### The calculated density of states near the Fermi level and extinction coefficient at 589 nm of a set of crystals with the cubic perovskite structure

What follows is a set of 8 crystals with the cubic perovskite structure, with the density of states near the Fermi level and extinction coefficient at 589 nm of each worked out by calculation with PBEsol in VASP.

```
crystal  DOS within 0.2 eV of the Fermi level (states/eV per atom)  extinction coefficient at 589 nm
BaMoO3                                                        0.37                              1.12
NbPbO3                                                        0.39                              0.64
CeGaO3                                                        1.79                              0.01
MoPbO3                                                        0.40                              2.36
TiPbSe3                                                       0.49                              2.98
PrGaO3                                                        1.80                              0.12
TiPbS3                                                        0.32                              3.00
NdGaO3                                                        1.61                              0.40
```

PrGaO3 has the highest density of states near the Fermi level in the table, 1.80 states/eV per atom, and TiPbS3 the lowest density of states near the Fermi level, 0.32 states/eV per atom. The density of states near the Fermi level and the extinction coefficient at 589 nm pull in opposite directions for most of these crystals, a higher density of states near the Fermi level generally coming with a lower extinction coefficient at 589 nm. The trend is not without exceptions. The density of states near the Fermi level of TiPbSe3 is higher than that of BaMoO3, 0.49 states/eV per atom compared with 0.37 states/eV per atom, but the extinction coefficient at 589 nm of TiPbSe3 is higher: 2.98 against 1.12. A mean density of states near the Fermi level of 1.73 states/eV per atom for the 3 crystals that contain gallium compares with 0.39 states/eV per atom for all the others.